## Exercise on point defects in crystals that contain vanadium: maximum atomic spin moment and maximum gap near the Fermi level

For this exercise we calculated the maximum atomic spin moment and maximum gap near the Fermi level of 15 point defects in crystals that contain vanadium with HSE06, using VASP, and collected the results in the table. The crystal structures had been relaxed with r2SCAN before these calculations.

```
crystal   crystal structure                                      defect  max. spin moment of an atom (μB)  max. gap near the Fermi level (eV)
MgVO2                  C2/m                 V vacancy, cell of 31 atoms                               2.6                                0.96
BiVO4              I4_1/amd                   W-doped, cell of 36 atoms                               0.5                                2.79
Sr3V2O8                R-3m                                    8.33% In                               0.5                                2.13
TaVO5                  Pnma            H interstitial, cell of 29 atoms                               0.4                                3.19
LiV2O5                 Pnma                   W-doped, cell of 32 atoms                               1.8                                0.73
ScVO4                I4_1/a                  Pb-doped, cell of 24 atoms                               0.3                                2.96
LiVMnO4                Cmcm                                     12.5% N                               4.2                                0.88
TiVO3                   R3c                                    12.5% Pb                               2.5                                0.92
CsVBr3             P6_3/mmc                Br vacancy, cell of 29 atoms                               2.9                                2.34
Li6VCl8               Fm-3m  Cl vacancy (5-fold site), cell of 29 atoms                               2.9                                2.25
MgV2O6                 C2/m          Mg-on-V antisite, cell of 27 atoms                               0.4                                3.39
VAg3Se3S                R3m                  Cl-doped, cell of 32 atoms                               1.3                                0.79
LaVO4              I4_1/amd                  Ti-doped, cell of 36 atoms                               0.2                                4.07
ZrVF6                 Fm-3m          Zr-on-V antisite, cell of 32 atoms                               2.7                                1.67
YVO4                 I4_1/a                  Ti-doped, cell of 24 atoms                               0.3                                3.49
```

Crystals with a larger maximum atomic spin moment mostly have a smaller maximum gap near the Fermi level, although this is a tendency rather than a strict rule. A counterexample is found in the Br vacancy in CsVBr3 and Cl-doped VAg3Se3S: 2.9 μB against 1.3 μB in maximum atomic spin moment, so the Br vacancy in CsVBr3 has the larger maximum atomic spin moment, but 2.34 eV against 0.79 eV in maximum gap near the Fermi level, so its maximum gap near the Fermi level is larger. The maximum gap near the Fermi level is largest for Ti-doped LaVO4, at 4.07 eV, and smallest for W-doped LiV2O5, at 0.73 eV.